# Crystals that contain lead compared by effective electron mass and band gap

For this exercise we calculated the effective electron mass and band gap of 13 crystals that contain lead with r2SCAN, using VASP 6.6.1, and collected the results in the table.

```
crystal         structure  electron mass (mₑ)  band gap (eV)
Cs3Sr2PbCl9         P-3m1               0.758          4.986
Cs4CdPb3Br12        Im-3m               0.301          1.990
Mg5PbTe2Se4            Cm               0.521          2.180
Zn2Pb3Te4Se          C2/m               0.279          0.534
SiPb6O8             F-43m               0.458          2.593
HfSnPb2O6           Fm-3m               0.298          3.097
Ge3PbO8              C2/m               0.191          0.986
Cd3HgPb2Te4Se2         Cm               0.270          1.139
Si5PbN8              R-3m               0.296          1.447
LiAlPb2O6           P-31m               0.105          0.343
ZrHfPb2O6            Amm2               0.346          3.116
Cs2Pb2Br3Cl3         Fmmm               0.232          2.111
SiGePb2O8             I-4               0.133          0.218
```

Compare the band gap with the effective electron mass: where one is larger, the other is usually larger too. HfSnPb2O6 and Mg5PbTe2Se4 go against this. The band gap is larger for HfSnPb2O6 (3.097 eV) than for Mg5PbTe2Se4 (2.180 eV), whereas the effective electron mass of HfSnPb2O6, 0.298 mₑ, is smaller than that of Mg5PbTe2Se4, 0.521 mₑ. Of the crystals in the table, Cs3Sr2PbCl9 has the largest band gap, 4.986 eV, and SiGePb2O8 has the smallest, 0.218 eV. The 3 crystals that contain caesium have a mean band gap of 3.029 eV, the others one of 1.565 eV.